Calculated volume per atom and density for crystals that contain zinc

We ran PET-OMat-S calculations in UPET for 13 crystals that contain zinc. The table shows the resulting volume per atom and density. Mean atomic masses were not calculated. They were taken from the formulas.

| crystal | structure | mean atomic mass (u) | volume per atom (Å³) | density (g/cm³) |
|---|---|---|---|---|
| Hf4ZnSn | C2/m | 149.7 | 20.953 | 11.9 |
| Zn2NiCu | Pmmm | 63.2 | 12.467 | 8.4 |
| ZnCdHg4S6 | Cm | 97.7 | 25.575 | 6.3 |
| ZnCdHgTe3 | Imm2 | 126.9 | 34.146 | 6.2 |
| ZnCd2HgTe4 | I-4 | 125.1 | 34.657 | 6.0 |
| ZnSnO2 | Pm | 54.0 | 16.163 | 5.6 |
| Zn2PbSeS2 | I-4m2 | 80.2 | 25.998 | 5.1 |
| ZnCoSiO4 | Imma | 30.9 | 10.149 | 5.1 |
| Sr2ZnN2 | I4/mmm | 53.7 | 19.456 | 4.6 |
| Li4Zn4As3P | P-43m | 45.4 | 17.216 | 4.4 |
| CsLiZnF4 | P4/mmm | 40.2 | 17.337 | 3.8 |
| Na2ZnGe | F-43m | 46.0 | 19.851 | 3.8 |
| K8ZnHgAs2P2 | Pm | 56.5 | 37.096 | 2.5 |

Hf4ZnSn has the highest density here (11.9 g/cm³). K8ZnHgAs2P2 has the lowest (2.5 g/cm³). The mean atomic mass tends to follow the density. Higher values of one mostly come with higher values of the other. ZnCoSiO4 breaks the pattern when set beside K8ZnHgAs2P2. Its density is higher (5.1 g/cm³ against 2.5 g/cm³). Its mean atomic mass, however, is lower (30.9 u against 56.5 u). The atoms of K8ZnHgAs2P2 are heavier than those of ZnCoSiO4. Even so, K8ZnHgAs2P2 is less dense. Each atom of K8ZnHgAs2P2 takes up 37.096 Å³, while each atom of ZnCoSiO4 takes up 10.149 Å³. The larger volume per atom fully accounts for the lower density. These results say nothing about whether each crystal can actually be made. Some are known only from calculations.